The table lists distance to the site's neighbours and change in volume per atom for 11 point defects in crystals that contain hafnium, calculated with CHGNet 0.3.0 in the chgnet package.

| crystal | crystal structure | defect | mean distance to neighbours (Å) | change in volume (%) |
|---|---|---|---|---|
| ZrHfGeSnO8 | I-4 | Al-doped, cell of 48 atoms | 1.8516 | -1.506 |
| Zr3HfO8 | Pmm2 | Ti-doped, cell of 24 atoms | 1.8886 | -0.779 |
| HfNbIr2O8 | C2/m | 12.5% N | 2.0210 | 0.521 |
| HfGeO4 | I4_1/a | Bi-doped, cell of 24 atoms | 2.1206 | 5.524 |
| ZrHfO4 | I4_1/a | 12.5% N | 2.1630 | 0.826 |
| HfTiC2 | P4/mmm | 25% Mn | 2.1883 | -1.597 |
| HfTi3N4 | Cmmm | 8.33% Pb | 2.3726 | 4.182 |
| ZrHfCN | R3m | 25% Bi | 2.4531 | 3.074 |
| Hf3CN2 | P6_322 | 8.33% Se | 2.5085 | 3.346 |
| HfNi2Si2 | I4/mmm | W-doped, cell of 45 atoms | 2.9461 | -0.909 |
| Hf2InC | P6_3/mmc | 25% Sn, +1.5% biaxial strain in the (0001) plane | 3.2271 | -0.364 |

The change in volume per atom ranges from -1.597 % for HfTiC2 with 25% Mn up to 5.524 % for Bi-doped HfGeO4. Sorting the crystals by distance to the site's neighbours leaves the changes in volume per atom without a clear trend.

For Bi-doped HfGeO4 and ZrHfO4 with 12.5% N the distance to the site's neighbours is almost the same, 2.1206 Å and 2.1630 Å, but the changes in volume per atom differ clearly, at 5.524 % and 0.826 %. Averaged over the 3 crystals that contain nitrogen, the change in volume per atom is 3.534 %, against 0.214 % for the rest.